Crystals of space group I-43m: band gap and mean nearest-neighbour distance

Listed below are 9 crystals of space group I-43m together with their band gap and mean nearest-neighbour distance, as obtained from calculations with PBEsol in VASP 6.6.1. Unlike the other columns, the mean atomic mass is derived from the formula alone and not from the calculations.

| crystal | band gap (eV) | mean nearest-neighbour distance (Å) | mean atomic mass (u) |
|---|---|---|---|
| TaTl3Se4 | 2.01 | 2.696 | 138.7 |
| Eu3In4Ni4 | 0.00 | 2.658 | 104.5 |
| Zn8Ag5 | 0.00 | 2.631 | 81.7 |
| K3SbO3 | 3.02 | 2.267 | 41.0 |
| Ag3SbO3 | 0.00 | 2.163 | 70.5 |
| Na3SbO3 | 3.03 | 2.151 | 34.1 |
| Li3BiO4 | 1.15 | 2.008 | 36.7 |
| Li3NbO4 | 3.95 | 1.974 | 22.2 |
| Li3SbO3 | 2.85 | 1.913 | 27.2 |

Descending one group of the periodic table in the series Li3SbO3 2.85 eV, Na3SbO3 3.03 eV, K3SbO3 3.02 eV, the band gap follows no uniform direction. As a rule, though not without exceptions, a larger band gap is accompanied by a lower mean atomic mass. A counterexample is provided by TaTl3Se4 and Ag3SbO3. The former has the larger band gap, 2.01 eV as opposed to 0.00 eV, but the higher mean atomic mass, 138.7 u as opposed to 70.5 u. The 6 crystals that contain oxygen have a mean band gap of 2.33 eV, compared with 0.67 eV for the remaining ones.